We report the density of states near the Fermi level, work function and surface energy of 11 films that contain silicon, calculated at the PBE level with VASP.

| crystal | crystal structure | film | DOS within 0.2 eV of the Fermi level (states/eV per atom) | work function (eV) | surface energy (J/m²) |
|---|---|---|---|---|---|
| TiVSi4(010) | P2_1/m | 7.1 Å | 0.55 | 4.50 | 1.5 |
| CoCuSi2(010) | Pmc2_1 | 5.8 Å | 0.64 | 4.04 | 1.6 |
| NbNiSi(101) | P4_2/mmc | 9.9 Å | 0.97 | 3.43 | 1.6 |
| NiSi(010) | Pmmn | 4.9 Å | 0.54 | 4.60 | 1.6 |
| TiVSi3Ge(100) | C2 | 6.2 Å | 0.71 | 4.28 | 1.8 |
| TaReSi4(100) | C2/m | 15.8 Å | 0.37 | 5.07 | 2.0 |
| HfTiSi2(110) | P2_1/m | 6.0 Å | 0.80 | 3.37 | 2.0 |
| TiWSi2(010) | P-6m2 | 8.9 Å | 0.79 | 3.84 | 2.1 |
| WMoSi4(110) | P4/mmm | 9.1 Å | 0.48 | 4.29 | 2.2 |
| MoSi3C4(11-20) | P3m1 | 7.8 Å | 0.27 | 4.78 | 2.3 |
| NbSi2(0001) | P6_222 | 11.0 Å | 0.78 | 4.07 | 2.3 |

As a general tendency, the density of states near the Fermi level is lower in crystals whose work function is larger. An exception appears for TiVSi4(010) and WMoSi4(110), where TiVSi4(010) has the larger work function (4.50 eV against 4.29 eV) but a higher density of states near the Fermi level (0.55 states/eV per atom against 0.48 states/eV per atom). The work function ranges from 3.37 eV for HfTiSi2(110) to 5.07 eV for TaReSi4(100).